Crystals of space group C2/m: Fermi velocity and net spin moment per atom

Calculations with PBEsol in SIESTA gave the Fermi velocity and net spin moment per atom of the 10 crystals of space group C2/m in this table.

```
crystal	mean Fermi velocity (×10⁵ m/s)	net moment per atom (μB)
Mn2PdPt	3.9	2.07
Fe2PdPt	3.5	1.60
CoNi3	2.7	0.90
CoRh	2.7	0.89
CoCu	3.1	0.77
CoPt2Rh	3.0	0.77
Co2CuRu	2.1	0.68
NiPd	2.3	0.52
Ni2PdPt	2.6	0.51
NiCu	2.4	0.06
```

Of these, Mn2PdPt has the highest Fermi velocity (3.9 ×10⁵ m/s) and Co2CuRu the lowest Fermi velocity (2.1 ×10⁵ m/s). Where the net spin moment per atom is larger, the Fermi velocity tends to be higher as well. CoNi3 breaks this tendency: its net spin moment per atom is larger than that of CoCu (0.90 μB against 0.77 μB), yet its Fermi velocity is lower (2.7 ×10⁵ m/s against 3.1 ×10⁵ m/s). Averaged over the 4 crystals that contain platinum, the Fermi velocity is 3.2 ×10⁵ m/s, against 2.5 ×10⁵ m/s for the others.